Calculated minimum optical phonon frequency and maximum zone-centre phonon frequency without LO shift for crystals that contain palladium

For 12 crystals that contain palladium we computed the minimum optical phonon frequency and maximum zone-centre phonon frequency without LO shift with PET-OMat-S in UPET 0.3.1, and the results are collected in the table.

| crystal | min. optical phonon at Γ (cm⁻¹) | max. phonon at Γ, no LO shift (cm⁻¹) |
|---|---|---|
| Ag5Pd3 (I4/mmm) | 72 | 182 |
| Ni2PdPt (I4/mmm) | 115 | 238 |
| CoPd2Si6 (I4/mmm) | 74 | 364 |
| NiPd (P-3m1) | 64 | 266 |
| AuPd3 (Cu3Au type) | 117 | 194 |
| Na2PdI6 (I4/mmm) | −64 | 208 |
| Ti2ZnPd (P4mm) | 147 | 290 |
| CoPdRu2 (P4/mmm) | 118 | 207 |
| Pd4SnN4 (P-43m) | −107 | 426 |
| ZrPdSi2 (Pmn2_1) | 96 | 349 |
| MnPdSi (P-62m) | 82 | 440 |
| FePd6Sb (P4/mmm) | 78 | 202 |

In the minimum optical phonon frequency column the two ends are Ti2ZnPd and Pd4SnN4: Ti2ZnPd has the highest minimum optical phonon frequency with 147 cm⁻¹, and Pd4SnN4 the lowest minimum optical phonon frequency with −107 cm⁻¹. For this set of crystals there is no obvious connection between the maximum zone-centre phonon frequency without LO shift and the minimum optical phonon frequency. The maximum zone-centre phonon frequency without LO shift of Na2PdI6 (208 cm⁻¹) is very close to that of CoPdRu2 (207 cm⁻¹), while the minimum optical phonon frequency is clearly different: −64 cm⁻¹ for Na2PdI6 and 118 cm⁻¹ for CoPdRu2.

The table lists negative numbers for imaginary phonon frequencies, following the usual convention. A structure with such a frequency is not stable in this form.